# Maximum zone-centre phonon frequency without LO shift, formation energy, density and minimum optical phonon frequency across crystals of space group R-3m

The table lists maximum zone-centre phonon frequency without LO shift, formation energy, density and minimum optical phonon frequency for 14 crystals of space group R-3m. We compute every value with SevenNet-l3i5+D3(BJ), running SevenNet.

```
crystal     max. phonon at Γ, no LO shift (cm⁻¹)  formation energy (eV/atom)  density (g/cm³)  min. optical phonon at Γ (cm⁻¹)
Sc4AlN5                                      764                       -1.93            4.334                              120
Sc3Zn2AlO8                                   633                       -2.87            4.396                              115
Mg4ZnO5                                      634                       -2.54            4.269                              108
Sr2NF                                        396                       -2.02            4.619                               90
Sc4GaN5                                      711                       -1.73            4.875                               81
Sc5Al3N8                                     809                       -1.78            4.314                               78
SrZn3O4                                      509                       -1.63            6.342                               76
Zn2AlIn3O8                                   610                       -1.81            6.132                               71
Ba2HgB2O6                                   1160                       -2.32            6.206                               71
KNaI2O8                                      842                       -0.78            3.638                               39
Bi2Te3                                       139                       -0.25            7.926                               38
LiBiO2                                       457                       -1.42            7.788                              -95
LiAsO2                                       559                       -1.22            4.585                             -267
Li3AgH4                                     1188                       -0.24            3.220                             -298
```

Bi2Te3 has the highest density in the table, 7.926 g/cm³, and Li3AgH4 has the lowest, 3.220 g/cm³. The table shows a clear tendency. Crystals whose density is higher mostly have a maximum zone-centre phonon frequency without LO shift that is lower. Ba2HgB2O6 breaks this: its density is 6.206 g/cm³ against 4.396 g/cm³ for Sc3Zn2AlO8, so it has the higher density, yet its maximum zone-centre phonon frequency without LO shift of 1160 cm⁻¹ is higher than the 633 cm⁻¹ of Sc3Zn2AlO8. Zn2AlIn3O8 and Ba2HgB2O6 have almost the same density, 6.132 g/cm³ and 6.206 g/cm³, but their maximum zone-centre phonon frequency without LO shift differs clearly: 610 cm⁻¹ against 1160 cm⁻¹. The table lists the phonon frequencies, and a minus sign marks an imaginary one. Any imaginary frequency tells us this form of the structure is unstable.